## Computed values for crystals that contain aluminium: elastic constant C33, elastic constant C11, reflectance at 589 nm and elastic constant C12

This table collects the calculated elastic constant C33, elastic constant C11, reflectance at 589 nm and elastic constant C12 of 6 crystals that contain aluminium. All values come from r2SCAN calculations carried out in VASP.

```
crystal             C33 (GPa)  C11 (GPa)  reflectance at 589 nm (%)  C12 (GPa)
AlN (wurtzite)         387.09        412                       12.1     139.51
TaAlPb2O6 (P4/mmm)     313.82        377                       19.4     116.34
Al6AsN5 (P31m)         345.76        325                       17.0     116.45
AlAgO2 (R-3m)          510.33        321                       17.6      91.30
LaAlO3 (R-3c)          428.97        244                       12.8     244.71
AlAs (wurtzite)        161.94        141                       27.5      51.39
```

On the whole, a higher elastic constant C12 goes with a lower reflectance at 589 nm. The tendency does not hold for TaAlPb2O6 and AlAgO2. Here the crystal with the higher elastic constant C12, TaAlPb2O6 (116.34 GPa against 91.30 GPa), has the higher reflectance at 589 nm (19.4 % against 17.6 %). At 27.5 %, the reflectance at 589 nm of AlAs is the highest in the table. The reflectance at 589 nm of AlN, at 12.1 %, is the lowest.